### Effective hole mass, minimum direct gap and effective electron mass for a set of crystals that contain antimony

For each of 7 crystals that contain antimony, the table lists the effective hole mass, minimum direct gap and effective electron mass. These are computed values, obtained with TASK as implemented in VASP 6.6.1. All structures come from a preceding relaxation carried out with r2SCAN.

| crystal | structure | hole mass (mₑ) | minimum direct gap (eV) | electron mass (mₑ) |
|---|---|---|---|---|
| GaIn2SbAs2 | I-4m2 | 0.06 | 0.33 | 0.026 |
| AlGa4Sb5 | I-4m2 | 0.11 | 1.00 | 0.058 |
| ZnSiSbAs | I2_12_12_1 | 0.17 | 1.19 | 0.139 |
| GaB2SbAs2 | P3m1 | 0.17 | 0.72 | 0.152 |
| AlGa3Sb3P | Pmm2 | 0.15 | 0.91 | 0.165 |
| MgSiSbAs | I2_12_12_1 | 0.27 | 1.65 | 0.261 |
| SrCaSb | I4/mmm | 4.55 | 0.78 | 0.749 |

As a rule, the effective hole mass is larger where the effective electron mass is larger, though the rule is not strict. One exception is AlGa3Sb3P. Its effective electron mass is larger than that of ZnSiSbAs (0.165 mₑ against 0.139 mₑ), and still its effective hole mass, at 0.15 mₑ, is smaller than that of ZnSiSbAs, at 0.17 mₑ. The largest effective hole mass in the table belongs to SrCaSb, at 4.55 mₑ. The smallest belongs to GaIn2SbAs2, at 0.06 mₑ. The mean effective hole mass is 0.12 mₑ for the 4 crystals that contain gallium and 1.66 mₑ for all others.